## The bulk modulus, Young's modulus, maximum zone-centre phonon frequency without LO shift and minimum optical phonon frequency of crystals of three elements compared

The table below lists the bulk modulus, Young's modulus, maximum zone-centre phonon frequency without LO shift and minimum optical phonon frequency of 11 crystals of three elements, all calculated with CHGNet 0.3.0 in the chgnet package.

```
crystal	structure	bulk modulus (GPa)	Young's modulus (GPa)	max. phonon at Γ, no LO shift (cm⁻¹)	min. optical phonon at Γ (cm⁻¹)
Al2MoO6	P4_2/mnm	180	224.69	743	94.37
MnNF	Pmn2_1	87	92.62	426	92.02
Fe3TeO6	R3	110	72.11	584	91.47
HfGeO4	Pmn2_1	208	215.40	758	78.28
FeSbO3	R3c	67	62.44	660	76.47
Ga2MoO6	P4_2/mnm	146	168.30	737	69.34
CdCo2O3	Cm	90	51.55	415	47.05
CaSnO3	cubic perovskite	185	187.73	687	-143.96
CdCuO2	P4/mmm	137	99.00	451	-245.64
NbW2O8	Cmmm	241	258.08	841	-280.87
CrSO6	P4/mmm	106	149.61	1144	-597.25
```

If we order the crystals by bulk modulus, the Young's modulus mostly increases along the list, so a higher bulk modulus tends to come with a higher Young's modulus. A case that runs against it is Fe3TeO6, whose bulk modulus of 110 GPa exceeds the 87 GPa of MnNF, while its Young's modulus of 72.11 GPa is lower than the value for MnNF, 92.62 GPa. The bulk modulus is highest for NbW2O8, at 241 GPa, and lowest for FeSbO3, at 67 GPa.

When a phonon frequency in the table carries a minus sign, the mode is in fact imaginary. Such a mode indicates that the structure is unstable in the form considered here, and the entry should be read with that in mind.